Here are 12 films with (11-20) faces, with their electron affinity, minimum direct gap and surface energy as calculated with PBE using Quantum ESPRESSO.

```
crystal,crystal structure,film,electron affinity (eV),minimum direct gap (eV),surface energy (J/m²)
ZnHg4S5(11-20),R3m,8.3 Å,4.80,0.91,0.1
AlGaO3(11-20),R-3,7.4 Å,4.78,2.24,1.5
Hg2SeS(11-20),P3m1,6.5 Å,4.57,1.14,0.1
AlInO3(11-20),R3m,9.8 Å,4.44,1.36,1.2
Zn2CdHgS4(11-20),P3m1,10.0 Å,4.41,1.46,0.2
Cu3Ag2BrCl4(11-20),R3m,5.9 Å,4.17,1.43,-0.1
Ga3SbAs2(11-20),P3m1,8.4 Å,3.93,0.93,0.5
CuAuI2(11-20),P3m1,4.4 Å,3.29,1.66,0.0
SrIn2SbP(11-20),P6_3mc,4.4 Å,3.25,0.53,0.4
Y2SO2(11-20),P-3m1,3.8 Å,2.30,2.73,1.0
K5BrCl4(11-20),R-3m,4.6 Å,1.57,4.25,0.2
K2PdC2(11-20),P-3m1,5.2 Å,0.76,1.04,0.3
```

Looking at minimum direct gap alone, K5BrCl4(11-20) leads with 4.25 eV, and SrIn2SbP(11-20) trails with 0.53 eV. In this table, minimum direct gap and electron affinity show no clear relation to each other.